For 9 point defects in crystals that contain oxygen, we compute the distance to the site's neighbours, maximum atomic spin moment and change in volume per atom with PBEsol, using VASP, and collect the results in the table below.

```
crystal    crystal structure                      defect  mean distance to neighbours (Å)  max. spin moment of an atom (μB)  change in volume (%)
AlInCdO4                 R3m   N-doped, cell of 28 atoms                            1.904                             0.441                   0.3
LiNbO3                   R3c  Ga-doped, cell of 40 atoms                            1.980                             0.432                  -0.4
WSnO5                     Pm  Ta-doped, cell of 28 atoms                            1.998                             0.149                   0.4
Ti2MnNiO6                 R3  Ga-doped, cell of 40 atoms                            2.029                             4.186                  -0.8
MgZnO2                 P-6m2                     6.25% N                            2.045                             0.274                   0.2
AlGaIn2O6                 R3                    12.5% Zn                            2.135                             0.084                  -1.0
Mg6ZnO7                 R-3m                     4.76% N                            2.141                             0.471                   0.7
SnSiO4                C222_1                     6.25% P                            2.244                             0.367                   5.3
TaNbAl2O8                 Cm                     12.5% P                            2.307                             0.313                   9.1
```

Of all the crystals here, Ga-doped Ti2MnNiO6 shows the largest maximum atomic spin moment, at 4.186 μB, while AlGaIn2O6 with 12.5% Zn shows the smallest maximum atomic spin moment, at 0.084 μB. For this set of crystals, knowing the distance to the site's neighbours tells us little about the maximum atomic spin moment. With a distance to the site's neighbours of 2.029 Å for Ga-doped Ti2MnNiO6 and 2.045 Å for MgZnO2 with 6.25% N, the two crystals are almost equal in this respect, yet the maximum atomic spin moment is 4.186 μB for Ga-doped Ti2MnNiO6 and 0.274 μB for MgZnO2 with 6.25% N.